Carbon vacancies in crystals that contain carbon: gap between filled and empty levels and maximum shift of a host atom

The following table contains calculated values: the gap between filled and empty levels and maximum shift of a host atom of 9 carbon vacancies in crystals that contain carbon, obtained with PBEsol in GPAW.

```
crystal	crystal structure	defect	gap between filled and empty levels (eV)	max. shift of a host atom (Å)
GeSnC2	–	C vacancy (next to 2 Ge and 1 Sn), sheet, cell of 31 atoms	0.37	0.4
B4C	R-3m	C vacancy (2-fold site), cell of 29 atoms	0.36	0.2
Si3Ge2C5	R3m	C vacancy (site 2 of 5), cell of 39 atoms	0.24	0.2
C	C2/m	C vacancy (site 4 of 4), cell of 31 atoms	0.13	0.3
SnC	I-4m2	C vacancy, −1.5% biaxial strain in the (001) plane, cell of 31 atoms	0.12	0.2
Si2PbC3	P3m1	C vacancy (site 4 of 6), cell of 35 atoms	0.00	0.3
GeC	R3m	C vacancy (site 5 of 5), cell of 29 atoms	0.00	0.1
Si5Ge2C3	C2	C vacancy (site 1 of 2), cell of 29 atoms	0.00	1.2
Si5GeSnC5	Cm	C vacancy (site 3 of 3), cell of 35 atoms	0.00	0.4
```

Separating the 4 crystals that contain silicon from the others gives mean gaps between filled and empty levels of 0.06 eV and 0.20 eV, respectively. Knowing the gap between filled and empty levels of a crystal in this table does not allow a reliable estimate of its maximum shift of a host atom.